Calculated longitudinal speed of sound and volume per atom of crystals that contain silver

For 11 crystals that contain silver, the longitudinal speed of sound and volume per atom were calculated with SevenNet-l3i5 using SevenNet 0.13.0, and the results are given below. The mean atomic mass is not a calculated result but follows from the formula.

\begin{tabular}{lrrr}
\hline
crystal & longitudinal speed of sound (km/s) & mean atomic mass (u) & volume per atom (Å³) \\
\hline
AgSi2P3 (Cm) & 5.3 & 43 & 19.4 \\
Ca4AgAuO6 (C2/m) & 5.0 & 47 & 14.3 \\
NaAgO (P4/mmm) & 4.2 & 49 & 16.0 \\
InAg2BS4 (I-4) & 4.3 & 59 & 20.8 \\
Al2Ni2Cu3Ag (Pmm2) & 4.9 & 59 & 12.8 \\
Ni2Cu3AgSn2 (Pm) & 4.0 & 82 & 14.7 \\
NiCuAgPd (Cm) & 4.5 & 84 & 14.2 \\
Cu5Ag7Sn3Sb (Pmm2) & 3.3 & 97 & 17.6 \\
AlAgTe2 (R-3m) & 3.1 & 98 & 25.3 \\
InCdAg2 (Pmm2) & 2.8 & 111 & 20.2 \\
InAg3Au (R3m) & 2.8 & 127 & 19.2 \\
\hline
\end{tabular}

Splitting the table gives a mean longitudinal speed of sound of 3.3 km/s for the 3 crystals that contain indium and 4.3 km/s for all others. The longitudinal speed of sound and the mean atomic mass tend to move in opposite directions: a higher longitudinal speed of sound usually goes with a lower mean atomic mass. The tendency does not hold for NiCuAgPd and NaAgO. Although the longitudinal speed of sound of NiCuAgPd, 4.5 km/s, is higher than that of NaAgO, 4.2 km/s, its mean atomic mass of 84 u is higher than the 49 u of NaAgO.